**A table of distance to the site's neighbours and change in volume per atom for point defects in crystals that contain mercury**

Below are 15 point defects in crystals that contain mercury. For each one the table gives the distance to the site's neighbours and change in volume per atom, as calculated with r2SCAN in the unnamed plane-wave code.

| crystal | crystal structure | defect | mean distance to neighbours (Å) | change in volume (%) |
|---|---|---|---|---|
| Cd3Hg2SeS4 | I-4m2 | Zn-doped, cell of 30 atoms | 2.358 | -1.712 |
| Zn2HgTe2Se | Cm | Ag-doped, +4.5% biaxial strain in the (10-10) plane, cell of 24 atoms | 2.699 | -1.385 |
| CdHg2Te2Se | P3m1 | As-doped, cell of 24 atoms | 2.595 | -0.938 |
| HgTe | P3_221 | I-doped, cell of 24 atoms | 2.992 | -0.627 |
| ZnHg2Te3 | C2 | Al-doped, cell of 24 atoms | 2.664 | -0.625 |
| CdHgTeS | R3m | Al-doped, cell of 28 atoms | 2.533 | -0.559 |
| Cu2HgGeS4 | I-42m | Al-doped, +1.5% biaxial strain in the (001) plane, cell of 32 atoms | 2.302 | -0.432 |
| MgHgTe2 | I-42d | 10% Ag | 2.769 | -0.347 |
| SrHg | CsCl type | Ag-doped, cell of 32 atoms | 3.420 | -0.276 |
| Zn3Hg2S5 | R3m | P-doped, cell of 30 atoms | 2.322 | -0.144 |
| ZnCd2Hg3Te3S3 | Cm | Se-doped, cell of 36 atoms | 2.444 | 0.684 |
| CuAgHgSnS4 | I-4 | Zn-doped, cell of 64 atoms | 2.346 | 0.738 |
| Hg3TeS2 | P3m1 | In-doped, cell of 24 atoms | 2.620 | 0.937 |
| HgS | zinc blende | 6.25% Cl | 2.904 | 1.912 |
| GaCuHg2Te4 | I-4 | Mg-doped, cell of 40 atoms | 2.785 | 2.218 |

For change in volume per atom, the extremes are Mg-doped GaCuHg2Te4 (2.218 %), with the largest value, and Zn-doped Cd3Hg2SeS4 (-1.712 %), with the smallest value. No clear pattern connects change in volume per atom with distance to the site's neighbours across the table. The 3 crystals that contain selenium have a mean change in volume per atom of -1.345 %. The rest average 0.290 %.